Below are the maximum shift of a host atom, defect formation energy and maximum gap near the Fermi level of 7 point defects in crystals that contain fluorine. We calculated them with r2SCAN+rVV10, using the unnamed code.

| crystal | crystal structure | defect | max. shift of a host atom (Å) | defect formation energy (eV) | max. gap near the Fermi level (eV) |
|---|---|---|---|---|---|
| LaOF | R-3m | La vacancy, cell of 23 atoms | 0.2 | 15.0 | 4.108 |
| RbMgF3 | cubic perovskite | Mg vacancy, cell of 39 atoms | 0.1 | 13.9 | 8.431 |
| Cs2SiF6 | Fm-3m | Cs vacancy, cell of 35 atoms | 0.1 | 8.1 | 8.256 |
| KMgF3 | cubic perovskite | F vacancy, cell of 39 atoms | 0.0 | 7.3 | 5.592 |
| KNiF3 | cubic perovskite | K vacancy, cell of 39 atoms | 0.1 | 5.5 | 3.036 |
| CdPbPF | P4/nmm | Pb vacancy, cell of 31 atoms | 0.2 | 2.0 | 1.181 |
| ZrVF6 | Fm-3m | F interstitial, cell of 33 atoms | 0.5 | -2.9 | 1.841 |

- Here defect formation energy and maximum gap near the Fermi level mostly rise together. A higher defect formation energy usually comes with a larger maximum gap near the Fermi level.
- Compare the La vacancy in LaOF and the Cs vacancy in Cs2SiF6. The La vacancy in LaOF has the higher defect formation energy, 15.0 eV against 8.1 eV. But its maximum gap near the Fermi level, 4.108 eV, is smaller than the 8.256 eV of the Cs vacancy in Cs2SiF6.
- The highest defect formation energy belongs to the La vacancy in LaOF, with 15.0 eV. The lowest defect formation energy belongs to the F interstitial in ZrVF6, with -2.9 eV.

All defects here are neutral. Atoms are exchanged with the pure elements when computing their energies.